For 6 crystals of space group Pmmm that contain oxygen I calculated lattice parameter c and lattice parameter b with revPBE. The runs were done in SIESTA 5.4.2, and the results are in the table. The mean atomic mass is not a calculated result. It follows directly from the formula.

| crystal | c (Å) | b (Å) | mean atomic mass (u) |
|---|---|---|---|
| Na3InO2 | 7.10 | 4.5445 | 35.96 |
| BaSrZrTiO6 | 5.81 | 5.8058 | 46.00 |
| KNaTaNbO6 | 5.69 | 5.6895 | 43.19 |
| SrNiSO | 4.62 | 4.1242 | 48.59 |
| SrCoSO | 4.60 | 4.1502 | 48.65 |
| SrCuSO | 4.48 | 4.3578 | 49.81 |

Lattice parameter c ranges from 4.48 Å for SrCuSO to 7.10 Å for Na3InO2. Crystals with a larger lattice parameter c tend to have a lower mean atomic mass, though not without exceptions. Compare BaSrZrTiO6 with KNaTaNbO6: lattice parameter c 5.81 Å against 5.69 Å, so BaSrZrTiO6 has the larger lattice parameter c. Its mean atomic mass, 46.00 u, is still higher than the 43.19 u of KNaTaNbO6. For the 3 entries that contain sulfur, the average lattice parameter c comes to 4.57 Å, and for the remainder to 6.20 Å.